## Computed elastic constant C44 and bulk modulus of crystals that contain platinum

Using MACE-MPA-0 within MACE, we calculated the elastic constant C44 and bulk modulus of 10 crystals that contain platinum. The results are collected in the table.

```
crystal       structure  C44 (GPa)  bulk modulus (GPa)
Zn2Pt      antifluorite         15               100.9
Al3Pt        Cu3Au type         17               139.7
AlIn5Pt3           P3m1         22                84.9
Zn3Pt             P-6m2         35                92.1
Pt3Sn        Cu3Au type         56               205.2
CoCu9Pt2         P4/mmm         91               149.7
Ti2CuPt            P4mm         92               152.3
Ti2Co3Pt3          R-3m        111               240.6
Mn6PtRuN2        P4/mmm        114               145.9
NiPtRu6           P-6m2        135               320.1
```

- With some exceptions, the crystals with a higher elastic constant C44 also show a higher bulk modulus.
- A counterexample is given by Mn6PtRuN2 and Pt3Sn. With an elastic constant C44 of 114 GPa, Mn6PtRuN2 exceeds Pt3Sn (56 GPa) in this respect, but its bulk modulus, 145.9 GPa, is lower than the 205.2 GPa found for Pt3Sn.
- Similarly, AlIn5Pt3 and Zn2Pt depart from the trend: although the elastic constant C44 of AlIn5Pt3 is higher (22 GPa compared with 15 GPa), its bulk modulus is lower (84.9 GPa versus 100.9 GPa).
- Among the crystals considered, NiPtRu6 has the highest bulk modulus (320.1 GPa), while AlIn5Pt3 has the lowest (84.9 GPa).